## Computed values: effective hole mass, effective electron mass and minimum direct gap of single layers

Here we look at 7 single layers. For each one, the table gives the effective hole mass, effective electron mass and minimum direct gap as calculated with LDA using GPAW 26.7.0. Before these calculations, the crystal structures had been relaxed with r2SCAN+rVV10.

```
crystal	hole mass (mₑ)	electron mass (mₑ)	minimum direct gap (eV)
SnPbTe2	0.1	0.10	0.9
Sn2SeS	0.1	0.13	1.4
WTe2	0.4	0.30	1.1
GeSnSb4Te8	0.4	0.10	0.8
Ge5Sn3Se4S4	0.5	0.29	1.2
BN	0.6	0.81	4.5
MoTeSe	0.8	0.59	1.3
```

As a general pattern, the effective electron mass tends to be larger where the effective hole mass is larger. Some crystals may not follow it. Not every pair follows it. Compare GeSnSb4Te8 and Sn2SeS: the effective hole mass of GeSnSb4Te8 is 0.4 mₑ, that of Sn2SeS is 0.1 mₑ, but for the effective electron mass we find 0.10 mₑ for GeSnSb4Te8 and 0.13 mₑ for Sn2SeS, so the effective electron mass of GeSnSb4Te8 is smaller. On average, the effective electron mass is 0.15 mₑ for the 4 crystals that contain tin and 0.57 mₑ for the remaining ones.